Calculated effective electron mass, elastic constant C13 and shear modulus of crystals of space group R-3m

Using VASP 6.6.1 with r2SCAN, we computed the effective electron mass, elastic constant C13 and shear modulus of 12 crystals of space group R-3m, and the table reports the results.

| crystal | electron mass (mₑ) | C13 (GPa) | shear modulus (GPa) |
|---|---|---|---|
| K4CdAs2 | 0.257 | 7.5 | 7.87 |
| K4CdP2 | 0.289 | 8.3 | 8.72 |
| YSc2AlN4 | 0.292 | 93.3 | 132.96 |
| YSc2GaN4 | 0.348 | 95.9 | 104.31 |
| GaCuO2 | 0.479 | 107.0 | 64.64 |
| InCuO2 | 0.492 | 110.5 | 37.88 |
| MgSn3C4N8 | 0.556 | 60.4 | 24.54 |
| CdCN2 | 0.667 | 81.5 | 23.42 |
| CuScO2 | 0.703 | 105.6 | 46.83 |
| AlCuO2 | 0.717 | 90.6 | 89.56 |
| NiO | 1.055 | 162.2 | 101.53 |
| Sc3GaH12 | 1.107 | 8.3 | 15.09 |

Of all entries, YSc2AlN4 shows the highest shear modulus and K4CdAs2 the lowest, at 132.96 GPa and 7.87 GPa respectively. As a rule, though not without exceptions, the crystals with the higher shear moduli also show the higher elastic constants C13. An example that departs from the trend is YSc2AlN4. Its shear modulus of 132.96 GPa lies above the 37.88 GPa of InCuO2, yet its elastic constant C13 is lower: 93.3 GPa against 110.5 GPa.